Crystals of space group P4/nmm that contain fluorine: lattice parameter a and density

For 17 crystals of space group P4/nmm that contain fluorine, we calculate the lattice parameter a and density with PET-OMAD-S, running the calculations in UPET, and collect the results in the table below. One column, the mean atomic mass, stands apart: the formula determines it, not the calculations.

```
crystal  a (Å)  mean atomic mass (u)  density (g/cm³)
CaClF     3.84                 31.51              3.1
LaOF      3.96                 57.97              5.8
SrCuSeF   4.01                 62.28              5.9
SrAgSF    4.04                 61.64              5.6
PbClF     4.07                 87.22              7.3
SrClF     4.09                 47.36              4.1
CaAgTeF   4.11                 73.64              6.1
PbBrF     4.15                102.03              7.8
SrBrF     4.17                 62.17              4.9
BaCuSeF   4.18                 74.71              6.3
BaZnAsF   4.20                 74.16              5.9
SrAgTeF   4.29                 85.52              6.5
BaClF     4.35                 63.93              4.7
BaCuTeF   4.37                 86.87              6.5
BaZnSbF   4.41                 85.87              6.1
BaAgTeF   4.50                 97.95              6.8
BaIF      4.61                 94.41              5.6
```

- No crystal here has a lattice parameter a above that of BaIF, 4.61 Å, and none falls below that of CaClF, 3.84 Å.
- Crystals with a higher mean atomic mass mostly have a larger lattice parameter a as well.
- Compare PbClF with BaClF. The mean atomic mass is higher for PbClF, 87.22 u against 63.93 u, and still the lattice parameter a of PbClF is smaller: 4.07 Å against 4.35 Å.
- Among the crystals, 7 contain barium. Their mean lattice parameter a is 4.37 Å, against 4.07 Å for all the others.